Ionisation energy, minimum direct gap and electron affinity for a set of films with (001) faces that contain silicon

The table below lists the ionisation energy, minimum direct gap and electron affinity of 18 films with (001) faces that contain silicon, all calculated with HSE06@PBE in GPAW. Before these calculations, all structures were relaxed with a different method, PBEsol.

```
crystal,crystal structure,film,ionisation energy (eV),minimum direct gap (eV),electron affinity (eV)
SiGe(001),C2/m,"20.1 Å, H-capped",4.9,1.65,3.5
SiGe7(001),C2/m,"8.0 Å, H-capped",4.8,1.78,3.1
Zr3Si3Se4O8(001),–,"8 Å, Se at the surface",5.0,1.78,3.8
Zr5Si5Se4O16(001),–,"13 Å, Se at the surface",5.0,1.82,3.6
Si(001),diamond,"10.9 Å, H-capped",5.4,1.82,3.5
BaSiN2(001),Cmce,7.6 Å,3.9,3.00,1.1
Si5Se2O8(001),–,"9 Å, Se at the surface",7.2,3.59,3.7
Si3GeO8(001),Immm,9.1 Å,8.8,4.17,4.7
Si5S2O8(001),–,"9 Å, S at the surface",7.9,4.24,3.7
Si2GeN4(001),P2_1/m,13.6 Å,8.0,4.48,3.6
SiGeN2O(001),P2_1,19.3 Å,7.5,4.52,3.2
SiGeO4(001),P2_1,14.0 Å,9.5,4.60,4.9
MgSiO3(001),C2/c,4.9 Å,7.1,5.13,2.0
Hf3Si2O10(001),–,"8 Å, Si at the surface",8.6,5.34,3.3
ZrSiO4(001),I4_1/a,13.1 Å,8.7,6.34,2.4
Al2Si2O7(001),C2/c,8.8 Å,8.3,6.64,1.7
SiO2(001),C2/c,3.4 Å,9.7,6.74,3.1
Al2SiO5(001),Cmcm,13.6 Å,9.2,6.89,2.3
```

Of all the crystals here, SiO2(001) has the highest ionisation energy (9.7 eV), while BaSiN2(001) has the lowest (3.9 eV). As a rule, though not without exceptions, the crystals whose minimum direct gap is larger are also those whose ionisation energy is higher. You can see an exception in MgSiO3(001) and Si3GeO8(001): MgSiO3(001) has the larger minimum direct gap of the two, 5.13 eV compared with 4.17 eV, and still its ionisation energy (7.1 eV) is lower than that of Si3GeO8(001) (8.8 eV). Grouping the crystals gives the following means for the ionisation energy: 7.9 eV for the 13 that contain oxygen, and 5.4 eV for the remainder.